We computed the Young's modulus, formation energy and bulk modulus of 6 crystals that contain barium at the MACE-MPA-0 level in MACE 0.3.16, and the table gathers the values.

| crystal | Young's modulus (GPa) | formation energy (eV/atom) | bulk modulus (GPa) |
|---|---|---|---|
| Ba2SrZrSn2O9 (P3m1) | 205.8 | -2.69 | 137.1 |
| BaTaPO2 (P4/mmm) | 156.6 | -2.10 | 118.5 |
| Ba2SrTi3O9 (P3m1) | 139.7 | -3.25 | 112.0 |
| Ba2PbBiO6 (C2/m) | 86.4 | -1.92 | 98.3 |
| BaCaAl7Ga (P2) | 58.6 | -0.23 | 51.5 |
| BaSrBiSb5 (P4/mmm) | 26.8 | -0.42 | 43.6 |

The Young's modulus and the bulk modulus put the crystals in the same order without a single exception.